Data for crystals that contain lanthanum: band gaps

The table below lists the band gaps of 8 crystals that contain lanthanum, as I calculated them with PBE in CP2K. All calculations start from structures that I relaxed earlier with PBEsol. The column with the mean atomic mass is taken from the formula, not from the calculations.

| crystal | structure | band gap (eV) | mean atomic mass (u) |
|---|---|---|---|
| LaInPd2 | P6_3/mmc | 0.0 | 116.6 |
| LaZnPd2 | P6_3/mmc | 0.0 | 104.3 |
| KLaZrBiO6 | F-43m | 0.0 | 57.4 |
| LaMnO3 | cubic perovskite | 0.0 | 48.4 |
| KLaZr2O6 | Pmm2 | 3.3 | 45.6 |
| LaAlO3 | I4/mcm | 3.4 | 42.8 |
| RbKLa2Mg4O8 | I4/mmm | 1.0 | 39.2 |
| LaNbSi2O8 | I-4m2 | 2.3 | 34.7 |

I find that a higher mean atomic mass usually goes with a smaller band gap here. One deviation concerns KLaZr2O6 and RbKLa2Mg4O8: with 45.6 u against 39.2 u, KLaZr2O6 has the higher mean atomic mass, yet its band gap, 3.3 eV, is larger than the 1.0 eV of RbKLa2Mg4O8. The tendency likewise fails for LaAlO3 and LaNbSi2O8. With 42.8 u, LaAlO3 has the higher mean atomic mass of the two (LaNbSi2O8: 34.7 u), and still its band gap of 3.4 eV is larger than the 2.3 eV of LaNbSi2O8.